## Survey of band gaps across crystals of space group P1

Listed below are the band gaps of 6 crystals of space group P1, as obtained from calculations at the optB86b-vdW level with VASP 6.6.1. The crystal structures used in these calculations had previously been relaxed with r2SCAN. The mean atomic mass requires no calculation of the kind reported here, since it is fixed by the chemical formula.

```
crystal     mean atomic mass (u)  band gap (eV)
Si3GeO8                     23.7          4.952
ScGaSiGeO7                  29.8          3.997
Si3SnO8                     27.6          3.640
GeSnSeS3                    61.1          1.892
CdCu2GeTe4                 102.8          0.000
Si3Ge2Sn3                   73.2          0.000
```

Crystals that contain oxygen, 3 in number, show a mean band gap of 4.196 eV, while the others show 0.631 eV. For most pairs of crystals in the table, the one with the higher mean atomic mass has the smaller band gap. ScGaSiGeO7 and Si3SnO8 go against this tendency. ScGaSiGeO7 has the higher mean atomic mass of the two (29.8 u against 27.6 u). Yet its band gap is larger: 3.997 eV against 3.640 eV.